# Table of volume per atom and band gap for crystals that contain selenium

The table lists volume per atom and band gap for 8 crystals that contain selenium, calculated at the rMS-RPBEl level with VASP 6.6.1. The calculations cover crystals that may never have been made. They do not show which of them can be prepared.

| crystal | structure | volume per atom (Å³) | band gap (eV) |
|---|---|---|---|
| In3AgAs2Se2 | P-4m2 | 29.0 | 0.0 |
| CdPbSe2 | P4/mmm | 26.7 | 0.0 |
| AlAgSe2 | I-42d | 25.1 | 1.5 |
| AlAgSeS | I2_12_12_1 | 23.3 | 1.9 |
| Mg2SiGeSe6 | R3 | 22.4 | 0.6 |
| PdPtSe4 | P2_1/c | 19.6 | 0.0 |
| Bi2SeO2 | I4/mmm | 18.9 | 0.5 |
| NiSe2 | Pnnm | 17.8 | 0.0 |

Knowing the band gap of a crystal here says little about its volume per atom. In3AgAs2Se2 has the largest volume per atom in the table (29.0 Å³), and NiSe2 has the smallest volume per atom (17.8 Å³).